For 15 crystals of space group P-62m, we calculated the Poisson's ratio, Young's modulus, density and transverse speed of sound with PET-OMAD-S, using UPET. The results are collected in the table below.

```
crystal     Poisson's ratio  Young's modulus (GPa)  density (g/cm³)  transverse speed of sound (km/s)
Zn3Cu2Au7              0.41                   72.6             15.2                             1.299
Na2Nb3TeS6             0.37                   53.9              4.4                             2.121
CaInGe                 0.33                   48.7              5.3                             1.863
Mg5Cd                  0.29                   50.3              3.0                             2.551
HfMoSi                 0.28                  234.3             10.4                             2.968
TaMoSi                 0.28                  294.4             11.2                             3.201
CsKS2                  0.28                   23.7              2.9                             1.797
YAgSn                  0.28                  102.0              7.7                             2.277
Ta6Si2B                0.28                  274.7             14.1                             2.767
BaNaP                  0.27                   47.4              3.8                             2.205
Mg6Se5S                0.27                   87.8              4.0                             2.940
Mg6SeS5                0.26                  103.3              3.0                             3.712
NaMg5                  0.26                   40.7              1.7                             3.091
Ti6Ga2B                0.26                  177.6              5.4                             3.602
TaNb5N6                0.26                  435.9              9.7                             4.238
```

TaNb5N6 has the highest transverse speed of sound in the table, at 4.238 km/s, and Zn3Cu2Au7 has the lowest transverse speed of sound, at 1.299 km/s. Crystals with a higher Poisson's ratio tend to have a lower transverse speed of sound, though not necessarily without exceptions. The trend does not hold for HfMoSi and BaNaP. Although the Poisson's ratio of HfMoSi is higher (0.28 versus 0.27), its transverse speed of sound (2.968 km/s) is higher than that of BaNaP (2.205 km/s). The mean transverse speed of sound is 3.402 km/s among the 3 entries that contain tantalum and 2.535 km/s among those that do not.